Using UPET and the PET-OMat-S method, we computed the density, volume per atom and Young's modulus for 14 crystals that contain aluminium, and the table gathers them in one place. Calculations of this kind do not show whether all of these crystals can actually be made, and some of them exist only on paper.

```
crystal             density (g/cm³)  volume per atom (Å³)  Young's modulus (GPa)
AlGa2In3N6 (C2/m)              7.36                 11.18                    221
Al4Ni3Pt (Cmmm)                7.82                 12.72                    157
Al2GaSbN2 (P2_1)               4.95                 15.29                    153
MnAl2RePb2 (P-4m2)             9.88                 19.88                    103
Al2GaIn2P5 (C2)                3.69                 22.87                    102
Al4SbPN2 (Pmm2)                3.63                 16.49                    102
Al2GaBSb2As2 (Cm)              4.61                 23.79                     95
AlGaIn4P6 (Pm)                 4.20                 24.44                     89
Al8Sb3As5 (Cm)                 3.82                 25.95                     86
Al5GaSb4AsP (Pm)               4.05                 27.26                     80
AlH3 (Fd-3m)                   1.07                 11.69                     72
Al4GaSb5 (Cm)                  4.33                 30.19                     71
Sc3AlGa4As8 (Pm)               4.18                 25.79                     44
Al3In5Te8 (C2)                 5.38                 32.34                     31
```

On the whole, the volume per atom and the Young's modulus move in opposite directions: where the volume per atom is larger, the Young's modulus is usually lower. One exception is Al2GaIn2P5. Its volume per atom of 22.87 Å³ is larger than the 11.69 Å³ of AlH3, but its Young's modulus, at 102 GPa, is higher than that of AlH3, at 72 GPa. The 3 crystals that contain nitrogen have a mean Young's modulus of 159 GPa, while the rest average 85 GPa.